Mean nearest-neighbour distance and bulk modulus of crystals with the cubic perovskite structure

Listed are 16 crystals with the cubic perovskite structure with their mean nearest-neighbour distance and bulk modulus, all computed at the PBEsol level in VASP 6.6.1.

```
crystal  mean nearest-neighbour distance (Å)  bulk modulus (GPa)
YVO3                                    2.04                 221
KHgCl3                                  2.83                  34
KNiF3                                   2.17                  87
BaZrO3                                  2.26                 163
CsZnCl3                                 2.68                  42
CsMoF3                                  2.32                  90
CsPbI3                                  3.39                  17
KPdF3                                   2.29                  81
ScAgO3                                  2.13                 165
YGaRh3                                  2.44                 140
CsCaH3                                  2.46                  25
ZnTlF3                                  2.23                  85
RbPbI3                                  3.37                  17
NaTaO3                                  2.14                 208
AlInO3                                  1.99                 197
NaMnH3                                  2.00                  51
```

Crystals with a larger mean nearest-neighbour distance mostly have a lower bulk modulus. Against this, BaZrO3 has a larger mean nearest-neighbour distance than NaMnH3 (2.26 Å against 2.00 Å) but a higher bulk modulus (163 GPa against 51 GPa). Crystals that contain oxygen (5 in the table) average 191 GPa in bulk modulus, the remaining ones 61 GPa. BaZrO3 and KPdF3 are close in mean nearest-neighbour distance, at 2.26 Å and 2.29 Å, yet far apart in bulk modulus, at 163 GPa and 81 GPa.